**Computed values for crystals that contain selenium: band gaps**

For 9 crystals that contain selenium, the band gaps were calculated with PW91, using GPAW, and are collected in the table below. All crystal structures had first been relaxed with PBEsol, and the calculations start from these. The mean atomic mass is simply worked out from the formula, not obtained from the calculations. PW91 usually underestimates band gaps compared with measurement.

```
crystal,structure,mean atomic mass (u),band gap (eV)
YAlSe3,P6_3/mmc,71,0.15
Zn2Hg2Te2SeS,P3m1,112,0.00
YAlSe3,Imma,71,0.63
Hg6Te2SeS3,P3m1,136,0.00
TaSbSe5,I4mm,100,0.00
LiBiSe2,R3m,93,1.11
Ir3Se8,R-3,110,0.00
Sc2GaInSe6,R3,75,0.34
Mg3Zn3Se2S4,R3,46,2.18
```

Crystals with a higher mean atomic mass tend to have a smaller band gap, though not without exception. An exception can be seen in LiBiSe2 and YAlSe3 (P6_3/mmc). With a mean atomic mass of 93 u against 71 u, LiBiSe2 has the higher mean atomic mass, and still its band gap is larger: 1.11 eV against 0.15 eV for YAlSe3 (P6_3/mmc).